Summary of volume per atom, formation energy and density of states near the Fermi level for crystals of space group P4/mbm

Calculations with r2SCAN in the unnamed code gave the volume per atom, formation energy and density of states near the Fermi level listed here for 9 crystals of space group P4/mbm. The mean atomic mass was not a calculated result but followed from the formula.

| crystal | volume per atom (Å³) | formation energy (eV/atom) | mean atomic mass (u) | DOS within 0.2 eV of the Fermi level (states/eV per atom) |
|---|---|---|---|---|
| LiRh2Si2 | 13.4 | −0.79 | 53.79 | 0.213 |
| Ta3B2 | 12.6 | −0.74 | 112.89 | 0.238 |
| V3B2 | 9.8 | −0.80 | 34.89 | 0.330 |
| Hf2TaSi2 | 17.1 | −0.84 | 118.82 | 0.336 |
| Ti2MoGe2 | 15.6 | −0.60 | 67.39 | 0.359 |
| Zr2TaSi2 | 17.6 | −0.89 | 83.91 | 0.382 |
| Ti2PdSi2 | 14.7 | −0.82 | 51.66 | 0.476 |
| LiY2Si2 | 21.5 | −0.72 | 48.18 | 0.572 |
| Ca3Hg2 | 30.2 | −0.51 | 104.28 | 0.754 |

At the top of the range in volume per atom stood Ca3Hg2 with 30.2 Å³, and at the bottom V3B2 with 9.8 Å³. Crystals with a higher density of states near the Fermi level mostly had a larger volume per atom as well.

One exception was V3B2: its density of states near the Fermi level was higher than that of LiRh2Si2 (0.330 states/eV per atom against 0.213 states/eV per atom), yet its volume per atom was smaller (9.8 Å³ against 13.4 Å³). Another pair that did not follow the tendency was Ti2PdSi2 and Hf2TaSi2. Ti2PdSi2 had the higher density of states near the Fermi level (0.476 states/eV per atom versus 0.336 states/eV per atom), but its volume per atom was smaller, at 14.7 Å³ against 17.1 Å³.